Volume per atom, maximum atomic spin moment and formation energy across crystals that contain vanadium

We calculate the volume per atom, maximum atomic spin moment and formation energy of 7 crystals that contain vanadium with PBE+U, running VASP, and collect the results in this table. The formula alone fixes the mean atomic mass, so this column is not a calculated result.

| crystal | structure | volume per atom (Å³) | max. spin moment of an atom (μB) | mean atomic mass (u) | formation energy (eV/atom) |
|---|---|---|---|---|---|
| V2Cr2O7 | Ima2 | 11.08 | 3.71 | 28.9 | −2.13 |
| LaVO3 | Pnma | 12.61 | 1.82 | 47.6 | −3.28 |
| Sr4VMo2O12 | P-1 | 12.94 | 0.99 | 41.3 | −2.79 |
| GdVWO6 | P-31c | 13.15 | 6.85 | 54.2 | −2.84 |
| VCd2PO7 | P2_1 | 13.85 | 0.00 | 38.1 | −2.23 |
| Rb2SrV2O7 | I4/mmm | 14.09 | 0.00 | 39.4 | −2.46 |
| Cs2SrV4O12 | P4/mmm | 19.54 | 0.00 | 39.4 | −2.57 |

V2Cr2O7 has the highest formation energy in the table, at −2.13 eV/atom, and LaVO3 has the lowest, at −3.28 eV/atom. The data show a tendency for the mean atomic mass to fall as the formation energy rises, so crystals with a higher formation energy mostly show a lower mean atomic mass. GdVWO6 breaks the pattern relative to LaVO3. Its formation energy is higher (−2.84 eV/atom against −3.28 eV/atom), while its mean atomic mass is higher (54.2 u against 47.6 u).